**Computed electronic permittivity, mean nearest-neighbour distance and density of selected crystals that contain gallium**

The table below lists the electronic permittivity, mean nearest-neighbour distance and density of 11 crystals that contain gallium, calculated with PBEsol in the unnamed code.

| crystal | electronic relative permittivity | mean nearest-neighbour distance (Å) | density (g/cm³) |
|---|---|---|---|
| ScAl2Ga3P6 (P3m1) | 9.85 | 2.38 | 3.245 |
| Al2Ga2AsP3 (Cm) | 9.83 | 2.37 | 3.593 |
| Al3Ga2P5 (C2) | 9.17 | 2.36 | 3.064 |
| AlGa5P6 (C222) | 10.23 | 2.36 | 3.851 |
| Ga2TeS2 (I4_1md) | 6.82 | 2.35 | 4.362 |
| GaS (Pnnm) | 7.40 | 2.32 | 3.846 |
| Ga2CdO4 (spinel) | 4.62 | 2.03 | 6.555 |
| LaLuGa2O6 (R32) | 4.88 | 2.03 | 8.122 |
| BaGa2O4 (P6_322) | 3.50 | 1.98 | 5.136 |
| ZnGa2SiN4 (I-42m) | 5.56 | 1.84 | 5.566 |
| GaIn3C6N12 (R3) | 4.28 | 1.40 | 3.684 |

In general, the mean nearest-neighbour distance tends to be larger where the electronic permittivity is higher, though not in every case. For ZnGa2SiN4 (electronic permittivity 5.56, mean nearest-neighbour distance 1.84 Å) and Ga2CdO4 (electronic permittivity 4.62, mean nearest-neighbour distance 2.03 Å), the tendency fails: the higher electronic permittivity belongs to ZnGa2SiN4, yet its mean nearest-neighbour distance is smaller.